## Crystals of space group R-3c, with calculated band gaps

This table gives the band gaps of 10 crystals of space group R-3c. The values come from optB86b-vdW calculations run in VASP 6.6.1. Atomic positions and cells were relaxed beforehand with PBEsol. The mean atomic mass was taken from the formula, not from the calculations.

| crystal | band gap (eV) | mean atomic mass (u) |
|---|---|---|
| Ga2O3 | 2.77 | 37.5 |
| Sr3As2 | 0.85 | 82.5 |
| AlInS3 | 1.32 | 47.6 |
| Cr2O3 | 0.60 | 30.4 |
| AlInO3 | 2.25 | 38.0 |
| Fe2O3 | 0.00 | 31.9 |
| Ti2O3 | 0.00 | 28.7 |
| AlInSe3 | 0.00 | 75.7 |
| Al2S3 | 2.49 | 30.0 |
| TaAgO3 | 1.79 | 67.4 |

In the series AlInO3 2.25 eV, AlInS3 1.32 eV, AlInSe3 0.00 eV, only one element changes, moving down its group. The band gap decreases every time. No clear link between the mean atomic mass and the band gap appears in these data. The mean atomic mass is almost equal for Cr2O3 (30.4 u) and Al2S3 (30.0 u). The band gap is 0.60 eV for Cr2O3 and 2.49 eV for Al2S3.